### Selected point defects in crystals that contain tin: calculated defect formation energy and maximum shift of a host atom

Values of defect formation energy and maximum shift of a host atom are given for 14 point defects in crystals that contain tin. They were obtained from MACE-MPA-0 calculations run in MACE.

| crystal | crystal structure | defect | defect formation energy (eV) | max. shift of a host atom (Å) |
|---|---|---|---|---|
| TiSn3S8 | R-3m | H interstitial, cell of 25 atoms | -0.125 | 0.189 |
| Cs2SnI4BrCl | I4mm | Cl interstitial, cell of 37 atoms | 0.109 | 0.089 |
| Si6SnPb | R3m | Pb vacancy, cell of 31 atoms | 0.410 | 1.443 |
| In3Cu8Sn | R3m | In vacancy (next to 12 Cu, 1 In and 3 Sn), cell of 35 atoms | 0.435 | 0.466 |
| Si5Ge2SnC4 | Cm | Si-on-C antisite (site 2 of 4), cell of 24 atoms | 0.846 | 0.811 |
| SnC | wurtzite | C vacancy, cell of 35 atoms | 1.226 | 0.097 |
| SnPS3 | Pc | S-on-P antisite (site 2 of 2), cell of 40 atoms | 2.133 | 0.243 |
| InAg9SnSb | P4mm | B interstitial, cell of 25 atoms | 2.403 | 0.244 |
| SnGeSiC | P3m1 | Si interstitial, cell of 33 atoms | 3.046 | 1.440 |
| SnSiO4 | Cmmm | O vacancy (next to 2 Si), +1.5% biaxial strain in the (001) plane, cell of 23 atoms | 3.630 | 0.879 |
| Hf4Si2GeSnO16 | P-4m2 | O vacancy (site 2 of 4), cell of 23 atoms | 3.667 | 0.525 |
| MgZnSn2O6 | R3 | O vacancy (site 1 of 2), cell of 39 atoms | 4.302 | 0.228 |
| Mg2GeSnO6 | R3 | O vacancy (site 2 of 2), cell of 39 atoms | 4.894 | 0.203 |
| Si3SnO8 | Immm | Si vacancy (6-fold site), cell of 35 atoms | 12.956 | 0.311 |

The maximum shift of a host atom ranges from 0.089 Å for the Cl interstitial in Cs2SnI4BrCl to 1.443 Å for the Pb vacancy in Si6SnPb. The defect formation energy does not follow the maximum shift of a host atom in any consistent way here. Within the table, the 6 crystals that contain silicon show a mean maximum shift of a host atom of 0.901 Å, compared with 0.220 Å for those that do not. The defects are neutral. Their energies refer to atoms exchanged with the pure elements.